The table below holds calculated values of density of states near the Fermi level, distance to the site's neighbours and change in volume per atom for 8 point defects in crystals that contain gallium. All of them come from r2SCAN runs in the unnamed code.

```
crystal      crystal structure                      defect  DOS within 0.4 eV of the Fermi level (states/eV per atom)  mean distance to neighbours (Å)  change in volume (%)
ScZrGa2Ge2                Amm2  Hf-doped, cell of 36 atoms                                                        0.4                             2.97                 -0.12
Ga2BiSb                    R3m                    14.3% Te                                                        0.1                             2.77                  0.74
GaIn4Sb5                   R3m                       5% Te                                                        0.1                             2.95                  0.96
Al5GaAs3N3                P3m1                      20% Hg                                                        0.2                             2.24                  6.41
Ta2GaC                P6_3/mmc  Si-doped, cell of 32 atoms                                                        0.4                             2.35                  3.10
Ga2AsN                     R3m  Sb-doped, cell of 28 atoms                                                        0.1                             2.50                  2.20
Ga4In2Sb5As                 Pm                      10% Sn                                                        0.1                             2.72                 -0.35
BaGa6Ir                 P4/mmm  La-doped, cell of 32 atoms                                                        0.4                             3.41                 -1.62
```

In most pairs of crystals, the one with the larger change in volume per atom has the smaller distance to the site's neighbours. GaIn4Sb5 with 5% Te breaks the pattern relative to Ga4In2Sb5As with 10% Sn. Its change in volume per atom is larger (0.96 % against -0.35 %), and still its distance to the site's neighbours is larger (2.95 Å against 2.72 Å).

Averaged over the 3 crystals that contain arsenic, the change in volume per atom is 2.75 %. The remaining crystals average 0.61 %. The change in volume per atom peaks at 6.41 % for Al5GaAs3N3 with 20% Hg and bottoms out at -1.62 % for La-doped BaGa6Ir.